# Results for crystals of space group Pm: formation energies

Listed below are the formation energies of 9 crystals of space group Pm, as calculated with PBEsol using Quantum ESPRESSO 7.5. The mean atomic mass is not a calculated quantity. It follows directly from the chemical formula.

<table>
<tr><th>crystal</th><th>mean atomic mass (u)</th><th>formation energy (eV/atom)</th></tr>
<tr><td>CuAu3Pd2Si3Sb</td><td>107.33</td><td>-0.09</td></tr>
<tr><td>TiWMo2Ge8</td><td>83.72</td><td>-0.22</td></tr>
<tr><td>AlGa3Sb3P</td><td>79.05</td><td>-0.15</td></tr>
<tr><td>AlInPBr</td><td>63.17</td><td>-0.27</td></tr>
<tr><td>Ni3PtSi4</td><td>60.44</td><td>-0.60</td></tr>
<tr><td>ZnIn6SiN8</td><td>55.90</td><td>-0.15</td></tr>
<tr><td>Ti3PdSi4</td><td>45.30</td><td>-0.65</td></tr>
<tr><td>ZnGa6SiN8</td><td>38.99</td><td>-0.64</td></tr>
<tr><td>Fe6CoNiB8</td><td>33.70</td><td>-0.42</td></tr>
</table>

Where the mean atomic mass is higher, the formation energy is mostly higher too. This trend is not followed by AlInPBr and ZnIn6SiN8. For AlInPBr, the mean atomic mass is 63.17 u and the formation energy is -0.27 eV/atom, while for ZnIn6SiN8 they are 55.90 u and -0.15 eV/atom. Thus the mean atomic mass of AlInPBr is higher, but its formation energy is lower. An additional case in which the trend is not obeyed is given by Ti3PdSi4 and Fe6CoNiB8. Of the two, the higher mean atomic mass is found for Ti3PdSi4, at 45.30 u versus 33.70 u, while the formation energy of Ti3PdSi4 is lower, at -0.65 eV/atom versus -0.42 eV/atom.